# Calculated band gaps of crystals of two elements

In the table below are the band gaps of 13 crystals of two elements. These values were not taken from elsewhere but calculated by us with G0W0@PBE in ABINIT. The geometries entering these calculations come from an earlier relaxation with r2SCAN. No calculation stands behind the mean atomic mass, which we obtained from the formula of each crystal.

```
crystal     structure  mean atomic mass (u)  band gap (eV)
HgTe           P3_221                164.09           1.04
RbI         CsCl type                106.18           5.29
SiSn         wurtzite                 73.40           0.56
LiI          wurtzite                 66.92           6.36
SrCl2            Pnnm                 52.84           7.99
ZrS2         P4_2/nmc                 51.78           1.55
SnO2           rutile                 50.24           2.52
SnO2         P4_2/nmc                 50.24           2.02
Na3Sb           Fm-3m                 47.68           1.12
Li2Te    antifluorite                 47.16           3.70
LiBr        rock salt                 43.42           7.17
AlP          wurtzite                 28.98           2.76
MgS          wurtzite                 28.18           5.12
```

Of all the entries, SrCl2 shows the largest band gap, namely 7.99 eV, and SiSn the smallest, namely 0.56 eV. Within this set, the mean atomic mass does not follow the band gap in any recognisable way.